For 9 crystals of space group P2/m, the densities of states near the Fermi level were calculated with PBEsol, using VASP. The results are given in the table below. The mean atomic mass is taken from the formula of each crystal and was not calculated.

```
crystal    DOS within 0.2 eV of the Fermi level (states/eV per atom)  mean atomic mass (u)
Ti2TaNbW4                                                      1.152                 138.1
YNbMo2                                                         1.000                  93.4
AgMo3                                                          0.805                  98.9
TaNbW2                                                         0.682                 160.4
Au3PtSn4                                                       0.344                 157.6
Al6Cu2Ir                                                       0.332                  53.5
Co2CuPtO4                                                      0.323                  55.1
ZrNbMo2N4                                                      0.320                  54.0
Al2Cu                                                          0.281                  39.2
```

- The highest density of states near the Fermi level in the table belongs to Ti2TaNbW4 (1.152 states/eV per atom), and the lowest belongs to Al2Cu (0.281 states/eV per atom).
- In most cases, a higher mean atomic mass goes together with a higher density of states near the Fermi level.
- One exception: Au3PtSn4 has a higher mean atomic mass than YNbMo2 (157.6 u against 93.4 u), while the density of states near the Fermi level of Au3PtSn4 is lower (0.344 states/eV per atom against 1.000 states/eV per atom).
- Splitting the table by whether the crystals contain copper gives 3 crystals with a mean density of states near the Fermi level of 0.312 states/eV per atom, and a mean of 0.717 states/eV per atom for the rest.